### Calculated volume per atom, density and formation energy of crystals that contain aluminium

This table covers 9 crystals that contain aluminium. The columns give volume per atom, density and formation energy, calculated with OFR2 in VASP 6.6.1. Unlike the other values, the mean atomic mass is fixed by the formula.

| crystal | structure | volume per atom (Å³) | mean atomic mass (u) | density (g/cm³) | formation energy (eV/atom) |
|---|---|---|---|---|---|
| Nb3Al | Pm-3n | 17.1 | 76 | 7.4 | -0.21 |
| AlP | NiAs type | 16.0 | 29 | 3.0 | -0.41 |
| Zr3Al3Ag2Pd | P-62m | 18.0 | 75 | 6.9 | -0.47 |
| Hf2Al3Ni | R-3m | 15.9 | 83 | 8.7 | -0.56 |
| Hf2Al3Rh | R-3m | 16.4 | 90 | 9.1 | -0.70 |
| Hf2Al3Ir | R-3m | 16.4 | 105 | 10.7 | -0.74 |
| AlGaAg2O4 | P-3m1 | 11.4 | 47 | 6.8 | -1.69 |
| BaSrNbAlO6 | F-43m | 12.1 | 44 | 6.0 | -3.11 |
| Sr2TaAlO6 | Fm-3m | 11.8 | 48 | 6.8 | -3.19 |

Crystals with a higher density mostly have a higher mean atomic mass as well. We compute density as mean atomic mass over volume per atom. Mass is in u and volume in Å³. The factor 1.6605 converts the result to g/cm³. Hf2Al3Ir has the highest density in the table, 10.7 g/cm³. The lowest density belongs to AlP, with 3.0 g/cm³.